For 7 nitrogen-doped crystals that contain oxygen, the table gives maximum atomic spin moment and maximum gap near the Fermi level as calculated with HSEsol in the unnamed plane-wave code. All structures come from an earlier relaxation with PBEsol, a different method.

| crystal | crystal structure | defect | max. spin moment of an atom (μB) | max. gap near the Fermi level (eV) |
|---|---|---|---|---|
| ScInCdO4 | R3m | N-doped, cell of 28 atoms | 0.630 | 2.273 |
| ZrTiPb2O6 | Pmm2 | N-doped, cell of 40 atoms | 0.606 | 1.645 |
| MgZnCdO3 | P3m1 | N-doped, cell of 36 atoms | 0.602 | 0.858 |
| ZrTiO4 | Pmc2_1 | N-doped, cell of 24 atoms | 0.595 | 2.288 |
| Mg2SiO4 | P-3m1 | N-doped, cell of 42 atoms | 0.533 | 2.948 |
| ThHfSi2O8 | I-4m2 | N-doped, cell of 36 atoms | 0.501 | 4.342 |
| ZnSe2O5 | Pbcn | N-doped, cell of 32 atoms | 0.469 | 2.806 |

- With 4.342 eV, N-doped ThHfSi2O8 has the largest maximum gap near the Fermi level in the table, while N-doped MgZnCdO3 has the smallest, 0.858 eV.
- On the whole, the crystals with a larger maximum gap near the Fermi level are those with a smaller maximum atomic spin moment, with some exceptions.
- Against the trend, the maximum atomic spin moment of N-doped ScInCdO4 (0.630 μB) is larger than that of N-doped MgZnCdO3 (0.602 μB), even though the maximum gap near the Fermi level of N-doped ScInCdO4 is larger, 2.273 eV against 0.858 eV.